## Formation energy and mean nearest-neighbour distance of crystals of space group R3m

For 17 crystals of space group R3m, we calculated the formation energy and mean nearest-neighbour distance with PBE, running VASP. Here is what came out. Unlike the other columns, the mean atomic mass comes straight from the formula rather than from the calculations.

| crystal | formation energy (eV/atom) | mean nearest-neighbour distance (Å) | mean atomic mass (u) |
|---|---|---|---|
| NbGaC2 | 0.2879 | 2.0266 | 46.7 |
| B4AsPN2 | −0.0419 | 1.7097 | 22.1 |
| Hf3Ta2Nb2N7 | −1.2910 | 2.2214 | 84.4 |
| SrLi4TeC | −0.2150 | 2.4419 | 36.4 |
| TiMo2Si2C5 | 0.0714 | 1.9463 | 35.6 |
| VTlC2 | 0.9438 | 1.9796 | 69.8 |
| Si3Sn2Pb3 | 0.3348 | 2.7216 | 117.9 |
| AlGa3Sb2As2 | −0.2288 | 2.5539 | 78.7 |
| Mg3PbS4 | −1.1229 | 2.5143 | 51.0 |
| CaZrCu2Sn2 | −0.4047 | 2.7001 | 82.6 |
| Y3Sc4N7 | −1.7863 | 2.3322 | 38.9 |
| Zr4SeS7 | −1.5191 | 2.5846 | 55.7 |
| YAuTe2 | −0.7467 | 2.8517 | 135.3 |
| Ge2BiSb3Te8 | 0.0011 | 3.0243 | 124.3 |
| Li7AgAuN3 | −0.2998 | 2.0515 | 33.0 |
| In7Ag4Sb | −0.0201 | 2.9074 | 113.1 |
| ZnSiN2 | −0.4666 | 1.7902 | 30.4 |

Where the mean nearest-neighbour distance is larger, the mean atomic mass is usually higher too. A case that breaks the pattern is SrLi4TeC next to VTlC2. Its mean nearest-neighbour distance is larger, 2.4419 Å compared with 1.9796 Å, and still its mean atomic mass is lower, 36.4 u compared with 69.8 u. The same happens with Zr4SeS7 and Hf3Ta2Nb2N7. At 2.5846 Å, Zr4SeS7 has the larger mean nearest-neighbour distance (2.2214 Å for Hf3Ta2Nb2N7), and still its mean atomic mass of 55.7 u is lower than the 84.4 u found for Hf3Ta2Nb2N7. None of the other crystals reaches the mean nearest-neighbour distance of Ge2BiSb3Te8, which is 3.0243 Å, and none goes below that of B4AsPN2, which is 1.7097 Å.